This table holds the band gaps for 8 crystals that contain aluminium. None of it is measured: the numbers were computed with LAK, using VASP 6.6.1. The crystal structures were relaxed beforehand with PBEsol, not with the method used for these values. No calculation is needed for the mean atomic mass: it follows from the chemical formula.

```
crystal       structure  mean atomic mass (u)  band gap (eV)
Sc3AlGa2N6           Cm                 32.11          3.531
Al4As3P             R3m                 45.46          2.096
Y2AlGaN4           P3m1                 41.32          1.956
Al2InBSb2AsP       Pmm2                 66.13          0.255
AlInSn4P2         P-6m2                 84.82          0.000
TiTaAlC           P-6m2                 66.95          0.000
Al3CuPt            P3m1                 67.91          0.000
AlCo2Ru         Heusler                 61.48          0.000
```

Crystals with a higher mean atomic mass tend to have a smaller band gap, though this is a tendency and not a strict rule. Take Al4As3P (mean atomic mass 45.46 u, band gap 2.096 eV) and Y2AlGaN4 (mean atomic mass 41.32 u, band gap 1.956 eV). The first has the higher mean atomic mass, but its band gap is larger, which goes against the trend.